**Calculated surface energy and mean nearest-neighbour distance for films that contain tantalum**

The numbers below are calculated, not measured. They give surface energy and mean nearest-neighbour distance for 11 films that contain tantalum, from MACE-MPA-0 runs in MACE.

```
crystal,crystal structure,film,surface energy (J/m²),mean nearest-neighbour distance (Å)
TaNO(001),P2_1/c,5.1 Å,1.23,1.95
ScTaO4(001),P2/c,7.7 Å,1.29,1.94
Ta2N3(100),Pnma,8.2 Å,1.76,2.04
TaCr3CN3(11-20),P3m1,4.1 Å,1.96,1.92
TiTa2Si6(001),C222,19.7 Å,1.98,2.57
TaAlCoRu(110),P4mm,6.6 Å,1.98,2.56
TaNbN2(10-10),P-3m1,7.5 Å,2.03,2.15
TaCo3(111),Cu3Au type,8.3 Å,2.53,2.51
Ta2Si(101),I4/mcm,5.8 Å,2.56,2.59
Ta8Au(110),I4/mmm,6.8 Å,2.67,2.84
TiTa2C3(001),Immm,9.4 Å,3.19,2.16
```

Ta8Au(110) has the largest mean nearest-neighbour distance, at 2.84 Å. TaCr3CN3(11-20) has the smallest, at 1.92 Å. Surface energy and mean nearest-neighbour distance tend to go together. Where the surface energy is higher, the mean nearest-neighbour distance is usually larger too. TiTa2Si6(001) and TiTa2C3(001) are a counterexample. With 3.19 J/m² against 1.98 J/m², TiTa2C3(001) has the higher surface energy. But its mean nearest-neighbour distance is smaller: 2.16 Å, against 2.57 Å for TiTa2Si6(001). For TaAlCoRu(110) the surface energy is 1.98 J/m², for TaCr3CN3(11-20) it is 1.96 J/m², so nearly the same. The mean nearest-neighbour distance is 2.56 Å for TaAlCoRu(110) but 1.92 Å for TaCr3CN3(11-20).